For 15 crystals that contain gold, Fermi velocity and density of states near the Fermi level were calculated with LDA, using GPAW. The results are collected below. Structure relaxation had been done beforehand with PBE. The mean atomic mass needs no calculation, since it follows from each formula.

| crystal | structure | mean Fermi velocity (×10⁵ m/s) | DOS within 0.2 eV of the Fermi level (states/eV per atom) | mean atomic mass (u) |
|---|---|---|---|---|
| FeAu3 | C2/m | 3.5 | 0.792 | 161.7 |
| InAu | P4/mmm | 11.9 | 0.304 | 155.9 |
| AgAu2Sb | P-6m2 | 10.9 | 0.321 | 155.9 |
| InAgAu2 | P-6m2 | 10.4 | 0.260 | 154.2 |
| AgAu | P4/mmm | 12.1 | 0.296 | 152.4 |
| AgAu2Pd | P-6m2 | 8.1 | 0.400 | 152.1 |
| GaAgAu2 | P-6m2 | 10.6 | 0.234 | 142.9 |
| In2Au | antifluorite | 11.7 | 0.348 | 142.2 |
| AuPdSn2 | P-3m1 | 8.9 | 0.381 | 135.2 |
| CuAu | P4/mmm | 9.4 | 0.295 | 130.3 |
| Ni2AuSn | Heusler | 6.3 | 0.558 | 108.3 |
| Cu2Au | CdI2 type | 10.6 | 0.299 | 108.0 |
| InAuSeS | R3m | 5.4 | 0.510 | 105.7 |
| CuAuGe2 | P-3m1 | 9.9 | 0.355 | 101.4 |
| CoAuC2 | Amm2 | 2.5 | 1.050 | 70.0 |

Fermi velocity and density of states near the Fermi level mostly change in opposite directions, with higher Fermi velocities going along with lower densities of states near the Fermi level. In2Au and CuAu go against this. In2Au has the higher Fermi velocity (11.7 ×10⁵ m/s against 9.4 ×10⁵ m/s), yet its density of states near the Fermi level, 0.348 states/eV per atom, is higher than that of CuAu, 0.295 states/eV per atom.

A further case is InAu against InAgAu2. Although InAu has the higher Fermi velocity (11.9 ×10⁵ m/s versus 10.4 ×10⁵ m/s), its density of states near the Fermi level is higher, at 0.304 states/eV per atom compared with 0.260 states/eV per atom for InAgAu2. The density of states near the Fermi level ranges from 0.234 states/eV per atom for GaAgAu2 to 1.050 states/eV per atom for CoAuC2.